The table below lists the calculated elastic constant C12 and maximum zone-centre phonon frequency without LO shift of 17 crystals of space group P-4m2. All values were obtained with SevenNet-l3i5 in SevenNet.

| crystal | C12 (GPa) | max. phonon at Γ, no LO shift (cm⁻¹) |
|---|---|---|
| NiIrRu2Ge2 | 250 | 257.9 |
| Nb4Ni3P8 | 189 | 432.0 |
| Co3Ni3Cu2 | 185 | 282.6 |
| MnFeCo3Ni3 | 172 | 271.0 |
| NiPt2IrGe2 | 155 | 264.1 |
| Co2NiIrGe2 | 155 | 289.0 |
| Mn2AgPdAs2 | 115 | 241.3 |
| TiAlN2 | 112 | 619.1 |
| Mg3Ni8Pd | 88 | 345.8 |
| SiGe2Pb | 47 | 338.9 |
| Si3Ge | 46 | 441.4 |
| Si3Sn | 35 | 432.9 |
| Zn2SeS | 34 | 267.1 |
| MgHgS2 | 30 | 317.5 |
| AlInSbP | 28 | 342.4 |
| GaInSb2 | 18 | 177.7 |
| LiInSe2 | 13 | 322.6 |

The values of the elastic constant C12 span from 13 GPa, found for LiInSe2, to 250 GPa, found for NiIrRu2Ge2. Across these crystals, knowing the elastic constant C12 says little about the maximum zone-centre phonon frequency without LO shift. Averaged over the 7 crystals that contain nickel, the elastic constant C12 is 171 GPa, compared with 48 GPa for the remaining ones.